Below are gap between filled and empty levels and maximum atomic spin moment of 8 point defects in crystals that contain nitrogen, all computed with r2SCAN in the unnamed plane-wave code.

| crystal | crystal structure | defect | gap between filled and empty levels (eV) | max. spin moment of an atom (μB) |
|---|---|---|---|---|
| Al5GaN6 | Cm | N vacancy (site 3 of 6), cell of 35 atoms | 0.179 | 0.046 |
| ScAlN2 | Pna2_1 | N vacancy (site 2 of 2), cell of 31 atoms | 0.592 | 0.090 |
| SiGe5N8 | I-4 | N vacancy (next to 2 Ge and 1 Si), cell of 27 atoms | 0.330 | 0.099 |
| CuPN2 | I-42d | Sn-doped, cell of 40 atoms | 0.000 | 0.107 |
| Ge3N4 | P31c | middle pair of B dopants, cell of 28 atoms | 0.000 | 0.251 |
| Ge2SnN4 | P2_1/m | Ge vacancy (site 1 of 2), cell of 27 atoms | 0.431 | 0.658 |
| AlGa7N8 | P3m1 | 14.3% Mg | 0.000 | 0.687 |
| Li2MnN2 | P-3m1 | 6.25% C | 0.216 | 2.671 |

Of all entries, Li2MnN2 with 6.25% C has the largest maximum atomic spin moment (2.671 μB) and the N vacancy in Al5GaN6 the smallest (0.046 μB). Sorting by gap between filled and empty levels leaves the maximum atomic spin moment without a clear pattern.